A table of computed density, mean nearest-neighbour distance and effective hole mass for crystals that contain magnesium

We report the density, mean nearest-neighbour distance and effective hole mass of 6 crystals that contain magnesium. All values were computed with BLYP in SIESTA.

| crystal | density (g/cm³) | mean nearest-neighbour distance (Å) | hole mass (mₑ) |
|---|---|---|---|
| MgZrN2 (P3m1) | 4.454 | 2.1250 | 0.5 |
| MgZn3Si4N8 (P1) | 4.204 | 1.8497 | 1.2 |
| Mg3ZnSi4N8 (P1) | 3.383 | 1.8545 | 1.3 |
| CaMgCdS3 (P-62m) | 3.086 | 2.6372 | 0.7 |
| Mg2SeS (P3m1) | 2.534 | 2.5404 | 0.7 |
| LiMgP (P4/nmm) | 1.735 | 2.5427 | 0.6 |

- A larger mean nearest-neighbour distance usually goes with a lower density in this set.
- MgZrN2 and MgZn3Si4N8 run against this trend. MgZrN2 has the larger mean nearest-neighbour distance (2.1250 Å against 1.8497 Å). Yet its density is higher (4.454 g/cm³ against 4.204 g/cm³).
- At 2.6372 Å, CaMgCdS3 shows the largest mean nearest-neighbour distance of the set. MgZn3Si4N8 shows the smallest, with 1.8497 Å.